For 7 point defects in crystals that contain magnesium, the maximum gap near the Fermi level and maximum atomic spin moment were calculated with DD-r2SCANH using the unnamed code, and the results are given below. The calculations used crystal structures that had been relaxed beforehand with r2SCAN.

```
crystal,crystal structure,defect,max. gap near the Fermi level (eV),max. spin moment of an atom (μB)
Mg2GaCuSe4,I-42m,"I-doped, cell of 40 atoms",1.4,0.26
MgSiP2,I-42d,"Ge-doped, cell of 40 atoms",1.4,0.26
MgCd5S6,P3m1,"Cd vacancy (site 3 of 5), cell of 47 atoms",2.0,0.42
MgCN2,R-3m,"In-doped, cell of 64 atoms",3.1,0.29
MgO2,Pa-3,"Sc-doped, cell of 48 atoms",5.9,0.16
Mg6NiO8,Fm-3m,"Li interstitial, cell of 61 atoms",3.4,1.03
MgO,rock salt,"Pt-doped, cell of 54 atoms",5.4,1.39
```

For the 3 crystals that contain oxygen, the mean maximum gap near the Fermi level comes to 4.9 eV. The remaining crystals have a mean of 2.0 eV. The maximum gap near the Fermi level does not follow the maximum atomic spin moment in any clear way for these crystals.